Tabulated are calculated minimum optical phonon frequency and lattice parameter a (LDA, VASP) for 9 crystals of space group P-4m2 that contain phosphorus.

<table>
<tr><th>crystal</th><th>min. optical phonon at Γ (cm⁻¹)</th><th>a (Å)</th></tr>
<tr><td>In2AsP</td><td>59.3</td><td>4.20</td></tr>
<tr><td>Al2SbP</td><td>91.9</td><td>4.08</td></tr>
<tr><td>Ga2SbP</td><td>68.4</td><td>4.04</td></tr>
<tr><td>GaInP2</td><td>80.5</td><td>3.96</td></tr>
<tr><td>Al2AsP</td><td>115.4</td><td>3.92</td></tr>
<tr><td>Ga4AsP3</td><td>73.7</td><td>3.86</td></tr>
<tr><td>GaAlP2</td><td>118.6</td><td>3.83</td></tr>
<tr><td>In2PN</td><td>86.5</td><td>3.81</td></tr>
<tr><td>Al2PN</td><td>213.3</td><td>3.46</td></tr>
</table>

The lattice parameter a is largest for In2AsP, at 4.20 Å, and smallest for Al2PN, at 3.46 Å. Minimum optical phonon frequency and lattice parameter a tend to move in opposite directions across the table. One departure: Al2SbP exceeds Ga4AsP3 in minimum optical phonon frequency (91.9 cm⁻¹ against 73.7 cm⁻¹), while its lattice parameter a of 4.08 Å is larger than the 3.86 Å of Ga4AsP3.